My calculations with r2SCAN in VASP 6.6.1 gave the mean nearest-neighbour distance and band gap of the 20 crystals of space group P2 that contain germanium shown in the table.

| crystal | mean nearest-neighbour distance (Å) | band gap (eV) |
|---|---|---|
| SiGeSnO6 | 1.6857 | 3.60 |
| SiGePbO6 | 1.7020 | 2.11 |
| Si2GeSn3O12 | 1.7246 | 3.15 |
| Si3GeO8 | 1.7702 | 5.14 |
| GeSnO4 | 1.7948 | 2.65 |
| HfSi2GeO8 | 1.8118 | 4.47 |
| SiGe3O8 | 1.8209 | 3.42 |
| ZrTiGe2O8 | 1.9070 | 3.02 |
| HfGe2SnO8 | 1.9163 | 3.07 |
| Hf2WGeO8 | 1.9508 | 1.16 |
| ZrHf2GeO8 | 1.9707 | 4.41 |
| Si10GeSn5 | 2.4606 | 0.15 |
| Si4GeSn3 | 2.4868 | 0.00 |
| Ti3WSi5Ge3 | 2.5487 | 0.00 |
| ZrHfTi2Si4Ge4 | 2.6012 | 0.00 |
| ZrTiSi2Ge2 | 2.6100 | 0.00 |
| Hf3WSi5Ge3 | 2.6137 | 0.00 |
| Zr3WSi5Ge3 | 2.6327 | 0.00 |
| ZnAgAuGeTe4 | 2.6679 | 0.00 |
| GeSn3Pb4 | 2.8062 | 0.00 |

- The mean nearest-neighbour distance and the band gap mostly move in opposite directions: when the mean nearest-neighbour distance is larger, the band gap is usually smaller.
- For ZrHf2GeO8 and SiGePbO6, the relation is reversed. The mean nearest-neighbour distance of ZrHf2GeO8 is larger (1.9707 Å against 1.7020 Å), but its band gap is larger (4.41 eV against 2.11 eV).
- Si3GeO8 and GeSnO4 have nearly the same mean nearest-neighbour distance (1.7702 Å and 1.7948 Å), but their band gaps are clearly different, at 5.14 eV and 2.65 eV.